Minimum direct gaps for a set of crystals that contain germanium

Values: minimum direct gaps of 12 crystals that contain germanium, obtained from PBE+D3(BJ) calculations run in VASP. The column of mean atomic mass is taken from the formula alone.

| crystal | structure | minimum direct gap (eV) | mean atomic mass (u) |
|---|---|---|---|
| GeC3 | Pmm2 | 0.79 | 27.17 |
| MgGeN2 | P3m1 | 0.21 | 31.24 |
| CaGeF4 | P4/nmm | 4.21 | 31.45 |
| SiGeN2 | P3m1 | 1.44 | 32.18 |
| GeO2 | I4/m | 2.71 | 34.88 |
| CdGeCl6 | R3 | 2.56 | 49.72 |
| GeAsSe | Pnna | 1.31 | 75.51 |
| GeSn2Se4S2 | Cm | 0.45 | 76.67 |
| GeSe2 | Ibam | 0.85 | 76.86 |
| GePbBr6 | P312 | 1.20 | 94.91 |
| NaGeI3 | P2_1/m | 1.87 | 95.26 |
| LaYGeI2 | R3m | 0.41 | 110.85 |

No clear link between mean atomic mass and minimum direct gap appears in these values. With mean atomic mass 31.24 u for MgGeN2 and 31.45 u for CaGeF4, the two are close, yet their minimum direct gaps differ clearly: 0.21 eV against 4.21 eV. The largest minimum direct gap belongs to CaGeF4 (4.21 eV), the smallest to MgGeN2 (0.21 eV).